Here are 10 crystals of two elements, and for each one we've got the elastic constant C12 and elastic constant C33, computed with PBEsol using VASP 6.6.1.

```
crystal,structure,C12 (GPa),C33 (GPa)
FePt,P4/mmm,89.20,347
Si9C,I-4,60.34,184
Ta2Re3,R-3m,239.41,524
Si7C,I-42m,77.14,186
HfAl2,P6/mmm,85.11,203
MgS,wurtzite,50.50,78
Si7Sn,I-42m,57.11,138
Al2Au,CdI2 type,71.06,253
Ni4Mo,I4/m,185.88,334
Al2Mo,P6/mmm,136.14,382
```

The range of elastic constant C33 runs from 78 GPa for MgS up to 524 GPa for Ta2Re3. Roughly speaking, crystals with a higher elastic constant C12 tend to have a higher elastic constant C33 too. It doesn't hold for Si7C compared with Al2Au. Its elastic constant C12 is higher (77.14 GPa against 71.06 GPa), yet its elastic constant C33, at 186 GPa, is lower than that of Al2Au, at 253 GPa. The 3 crystals that contain silicon have a mean elastic constant C33 of 169 GPa, the rest 303 GPa.